**Calculated density and lattice parameter a for crystals of space group P312**

Below you'll find the density and lattice parameter a of 10 crystals of space group P312. Everything was calculated in GPAW at the PBEsol level.

| crystal | density (g/cm³) | a (Å) |
|---|---|---|
| TaAl10Fe | 4.649 | 4.8714 |
| TiNbAl10 | 3.543 | 4.9627 |
| TiTaAl10 | 4.307 | 4.9738 |
| TaNbAl10 | 4.689 | 4.9753 |
| Nb6C2N | 8.141 | 5.3393 |
| SrReTeO6 | 6.277 | 5.4014 |
| Li2FeP2S6 | 2.714 | 5.9429 |
| NaCaLaCl6 | 2.732 | 6.9422 |
| Co2Cu3AuSn6 | 9.223 | 7.0269 |
| NaCaLaBr6 | 3.827 | 7.2821 |

There's no obvious trend connecting lattice parameter a with density in these data. Take the 4 crystals that contain aluminium: mean lattice parameter a 4.9458 Å. The others: mean lattice parameter a 6.3225 Å.